**Point defects in crystals that contain cadmium, with calculated maximum gap near the Fermi level, change in volume per atom and distance to the site's neighbours**

Listed below are 13 point defects in crystals that contain cadmium with their maximum gap near the Fermi level, change in volume per atom and distance to the site's neighbours, as calculated with r2SCAN in the unnamed plane-wave code.

```
crystal     crystal structure                                            defect  max. gap near the Fermi level (eV)  change in volume (%)  mean distance to neighbours (Å)
Cd3Se2S                    Cm                                          8.33% Br                                1.19                  1.77                           2.8976
Cd2TeS                   P3m1  11.1% Sb, +3% biaxial strain in the (0001) plane                                0.69                  1.07                           2.7804
In2CdTe4                  I-4                        Ga-doped, cell of 35 atoms                                1.18                 -0.56                           2.7047
GaCd2AgTe4              I-42m                        Zn-doped, cell of 32 atoms                                1.00                 -0.44                           2.6459
MgZnCd2S4                  Pm                                          12.5% Cl                                1.89                  2.39                           2.6419
ZnCdHgS3                   Cm                        As-doped, cell of 36 atoms                                0.85                  0.54                           2.5604
CdSnO3                   Pnma                                          8.33% Se                                0.69                  7.82                           2.5123
ZnCd2S3                  Imm2                        As-doped, cell of 30 atoms                                1.48                  0.80                           2.5114
ZnCd3Te2S2               Cmm2                        Cu-doped, cell of 32 atoms                                0.90                 -0.81                           2.4599
BeCdSn2As4              I-42m                        Li-doped, cell of 40 atoms                                0.26                  1.27                           2.4318
BeCd3Se2S2               Cmm2                        Ga-doped, cell of 32 atoms                                1.51                  2.95                           2.4279
CdSiP2                  I-42d                        Ge-doped, cell of 32 atoms                                1.60                  0.70                           2.3283
MgZn6CdO8                  Cm                                          5.56% Al                                1.33                 -0.11                           1.8017
```

MgZnCd2S4 with 12.5% Cl showed the largest maximum gap near the Fermi level in the table (1.89 eV), while the smallest maximum gap near the Fermi level, 0.26 eV, was found for Li-doped BeCdSn2As4. Between the distance to the site's neighbours and the maximum gap near the Fermi level, the table revealed no consistent tendency. The distance to the site's neighbours was almost equal for CdSnO3 with 8.33% Se (2.5123 Å) and As-doped ZnCd2S3 (2.5114 Å), whereas the maximum gap near the Fermi level was distinctly different (0.69 eV and 1.48 eV).